This table holds volume per atom, bulk modulus, density and minimum optical phonon frequency of 10 crystals that contain potassium. Each value is a PET-MAD-S 1.6 result from UPET.

| crystal | volume per atom (Å³) | bulk modulus (GPa) | density (g/cm³) | min. optical phonon at Γ (cm⁻¹) |
|---|---|---|---|---|
| KPtF3 (cubic perovskite) | 16.10 | 86.2 | 6.01 | 65.89 |
| KClF2 (R-3m) | 17.29 | 27.7 | 2.70 | 101.12 |
| KLiPbN2 (P-4m2) | 18.68 | 49.0 | 5.00 | 80.52 |
| K2AgWCl6 (Fm-3m) | 26.49 | 32.0 | 3.65 | -62.66 |
| K2LiAs (P6_3/mmc) | 29.73 | 16.1 | 2.23 | 55.37 |
| K4PCl (P-6m2) | 31.29 | 15.6 | 1.97 | 49.83 |
| K6NbVSe8 (R3) | 31.88 | 17.6 | 3.29 | 19.74 |
| KTlBr2 (P-3m1) | 36.97 | 16.4 | 4.53 | 37.02 |
| K2AgI3 (P-3m1) | 38.02 | 17.2 | 4.13 | 28.26 |
| K6MgTe4 (P6_3mc) | 40.15 | 15.8 | 2.89 | 38.40 |

The table shows a tendency: a higher bulk modulus goes mostly with a higher density. Against the trend, KClF2 has a higher bulk modulus than KTlBr2, 27.7 GPa against 16.4 GPa, and a density that is lower, 2.70 g/cm³ against 4.53 g/cm³. The bulk modulus of K2LiAs (16.1 GPa) hardly differs from that of KTlBr2 (16.4 GPa). Their density, at 2.23 g/cm³ and 4.53 g/cm³, differs a good deal.

Negative entries in the table are imaginary phonon frequencies. A structure with such a mode is not stable in this form.